This table holds the minimum direct gap, ionisation energy and electron affinity for 12 films that contain sulfur. None of it is measured: the numbers were computed with PBE0@PBE, using GPAW. Keep in mind that the geometries were taken from a PBEsol relaxation done beforehand.

| crystal | crystal structure | film | minimum direct gap (eV) | ionisation energy (eV) | electron affinity (eV) |
|---|---|---|---|---|---|
| Ge3TeSeS(11-20) | P3m1 | 9.9 Å | 1.7 | 5.204 | 3.6 |
| Pb3SeS2(110) | I4/mmm | 6.0 Å | 2.6 | 5.027 | 2.4 |
| TlBiS2(11-20) | R-3m | 8.2 Å | 2.8 | 5.483 | 2.8 |
| NaS(10-10) | P-62m | 11.0 Å | 2.9 | 4.748 | 2.6 |
| BaAg2S2(11-20) | P-3m1 | 6.5 Å | 2.9 | 5.021 | 2.1 |
| ZnHgSeS(11-20) | R3m | 4.1 Å | 3.4 | 6.736 | 3.3 |
| Zn2TeS(11-20) | R3m | 8.1 Å | 3.5 | 6.401 | 2.9 |
| Sr2SO(11-20) | R-3m | 3.9 Å | 4.0 | 5.339 | 1.4 |
| ZnS(110) | zinc blende | 17.0 Å | 4.3 | 7.257 | 3.0 |
| Mg2Zn2SeS3(11-20) | P3m1 | 9.8 Å | 4.3 | 7.036 | 2.7 |
| SrSnS3(010) | Pnma | 3.9 Å | 4.5 | 7.650 | 3.2 |
| CaSO4(110) | F-43m | 9.0 Å | 6.6 | 8.384 | 1.8 |

If you sort by ionisation energy, you will see the minimum direct gap climb along with it for most of the crystals, though not for every one. An exception to watch for is Ge3TeSeS(11-20). Its ionisation energy of 5.204 eV is above the 4.748 eV of NaS(10-10), and still its minimum direct gap (1.7 eV) is smaller than that of NaS(10-10) (2.9 eV). Of all the entries, CaSO4(110) has the largest minimum direct gap, at 6.6 eV, and Ge3TeSeS(11-20) has the smallest, at 1.7 eV.